### Crystals with the Heusler structure compared by volume per atom and density of states near the Fermi level

Listed below are 15 crystals with the Heusler structure together with their volume per atom and density of states near the Fermi level, as calculated in GPAW 26.7.0 at the PBEsol level.

```
crystal,volume per atom (Å³),DOS within 0.2 eV of the Fermi level (states/eV per atom)
FeNi2Si,10.91,0.83
TiCo2Sn,13.55,0.40
MnW2Si,13.65,0.95
MnPd2Ge,14.37,0.50
CuRh2Sn,14.49,0.39
Li2AgAu,14.82,0.27
TiAlW2,15.27,1.49
MgZn2Ag,15.72,0.24
ZrRu2Sn,16.34,0.11
MgZn2Hg,17.51,0.32
MnAg2Sn,17.64,0.33
MgScAg2,18.39,0.66
Sc2AgAu,19.05,0.79
Li2InSn,19.08,0.29
Ca2HgSb,26.98,0.75
```

Of the crystals listed, Ca2HgSb has the largest volume per atom (26.98 Å³) and FeNi2Si the smallest (10.91 Å³). In this table there is no clear relation between the density of states near the Fermi level and the volume per atom.